# Notes on distance to the site's neighbours, change in volume per atom and substitution energy of point defects in crystals that contain nitrogen

The table below lists the distance to the site's neighbours, change in volume per atom and substitution energy of 7 point defects in crystals that contain nitrogen, which I calculated with PET-OMat-S in UPET.

```json
[
  {"crystal": "Hf3N2", "crystal structure": "R-3m", "defect": "Zr-doped, cell of 35 atoms", "mean distance to neighbours (Å)": 2.314, "change in volume (%)": 0.215, "substitution energy (eV)": 0.027},
  {"crystal": "YScInN3", "crystal structure": "Imm2", "defect": "Sn-doped, cell of 30 atoms", "mean distance to neighbours (Å)": 2.320, "change in volume (%)": -0.140, "substitution energy (eV)": 0.469},
  {"crystal": "NbMoCN", "crystal structure": "P6_3mc", "defect": "B-doped, cell of 32 atoms", "mean distance to neighbours (Å)": 2.254, "change in volume (%)": 0.564, "substitution energy (eV)": 0.482},
  {"crystal": "TaNbN", "crystal structure": "P31m", "defect": "B-doped, cell of 27 atoms", "mean distance to neighbours (Å)": 2.216, "change in volume (%)": 1.265, "substitution energy (eV)": 1.833},
  {"crystal": "HfTi7N4", "crystal structure": "Amm2", "defect": "S-doped, cell of 24 atoms", "mean distance to neighbours (Å)": 2.281, "change in volume (%)": 4.051, "substitution energy (eV)": 1.906},
  {"crystal": "Ga3AlN4", "crystal structure": "P3m1", "defect": "Mg-doped, cell of 32 atoms", "mean distance to neighbours (Å)": 2.049, "change in volume (%)": 1.486, "substitution energy (eV)": 2.306},
  {"crystal": "AlN", "crystal structure": "zinc blende", "defect": "Cd-doped, cell of 54 atoms", "mean distance to neighbours (Å)": 2.177, "change in volume (%)": 2.059, "substitution energy (eV)": 5.454}
]
```

The change in volume per atom ranges from −0.140 % for Sn-doped YScInN3 to 4.051 % for S-doped HfTi7N4. As a rule in this table, a larger change in volume per atom goes together with a higher substitution energy. One pair that does not fit is Zr-doped Hf3N2 (change in volume per atom 0.215 %, substitution energy 0.027 eV) and Sn-doped YScInN3 (change in volume per atom −0.140 %, substitution energy 0.469 eV). The change in volume per atom of Zr-doped Hf3N2 is larger, and still its substitution energy is lower. All defects here are neutral. Energies refer to atoms exchanged with the pure elements.